**Crystals of three elements: volume per atom and density**

Listed here are 10 crystals of three elements with their volume per atom and density, calculated at the PBE level using VASP. The mean atomic mass follows directly from the formula and does not depend on the calculations.

```
crystal          structure  volume per atom (Å³)  density (g/cm³)  mean atomic mass (u)
Al5GaN6              P-3m1                  8.64              4.6                 24.06
Ta3SiO4              Pm-3m                 11.53             11.4                 79.37
PtWC3     cubic perovskite                 12.12             11.4                 82.99
TiIrSi4             P4/mmm                 15.75              6.2                 58.74
Ga2PdS2               R-3m                 21.95              4.7                 62.00
Mg4SiS2             I4/mmm                 23.10              1.9                 27.06
Si2BiTe2            I4/mmm                 30.72              5.6                104.07
Tb3YPb                P4mm                 33.16              7.7                154.58
BaY3Si                R-3m                 35.43              4.1                 86.43
Ba2Ho3Te              Fmmm                 47.93              5.2                149.51
```

Crystals with a larger volume per atom mostly have a higher mean atomic mass as well. The tendency does not hold for Mg4SiS2 and Ta3SiO4. The volume per atom is 23.10 Å³ for Mg4SiS2 and 11.53 Å³ for Ta3SiO4, so it is larger for Mg4SiS2, whereas the mean atomic mass of Mg4SiS2 (27.06 u) is lower than that of Ta3SiO4 (79.37 u).